### Point defects in crystals that contain tantalum and their computed change in volume per atom and distance to the site's neighbours

The table below covers 11 point defects in crystals that contain tantalum. For each one it gives the change in volume per atom and distance to the site's neighbours as I computed them with PBEsol in VASP.

| crystal | crystal structure | defect | change in volume (%) | mean distance to neighbours (Å) |
|---|---|---|---|---|
| TaNbN2 | Imm2 | 11.1% Zr | 0.567 | 2.2677 |
| TaV2 | I4_1/amd | 6.25% Hf, −1.5% biaxial strain in the (001) plane | 1.466 | 2.5904 |
| Ta3Sn | Pm-3n | 16.7% Hf | 2.153 | 3.0864 |
| Hf2Ta3NbC6 | P2/m | Pb-doped, cell of 24 atoms | 3.364 | 2.3821 |
| LaTaN2O | Fmmm | 6.25% C | 0.434 | 2.0865 |
| TaNbSi2 | Pmm2 | 25% As | 3.010 | 2.8829 |
| ScTaO4 | Cmmm | W-doped, −3% biaxial strain in the (100) plane, cell of 24 atoms | -0.160 | 1.9533 |
| TaGaP | P-62m | 16.7% As | 2.005 | 2.6687 |
| LiTaO3 | R3c | Rh-doped, cell of 40 atoms | -1.044 | 1.9559 |
| Ta2WSi6 | C222 | 4.17% Sn | 1.780 | 2.8883 |
| TaNbP2 | P-6m2 | Mo-doped, cell of 36 atoms | -0.462 | 2.4914 |

Of all the entries, Ta3Sn with 16.7% Hf comes out with the largest distance to the site's neighbours (3.0864 Å), while the smallest distance to the site's neighbours belongs to W-doped ScTaO4 (1.9533 Å). The distance to the site's neighbours and the change in volume per atom follow each other fairly well: a larger distance to the site's neighbours mostly means a larger change in volume per atom, with some exceptions. I'd point to Ta2WSi6 with 4.17% Sn and Pb-doped Hf2Ta3NbC6 as one exception. The distance to the site's neighbours is 2.8883 Å for Ta2WSi6 with 4.17% Sn and 2.3821 Å for Pb-doped Hf2Ta3NbC6, while the change in volume per atom is 1.780 % for Ta2WSi6 with 4.17% Sn and 3.364 % for Pb-doped Hf2Ta3NbC6, so the change in volume per atom of Ta2WSi6 with 4.17% Sn is smaller despite its larger distance to the site's neighbours. Averaged over the 3 crystals that contain oxygen, the distance to the site's neighbours is 1.9986 Å. For the rest it is 2.6572 Å.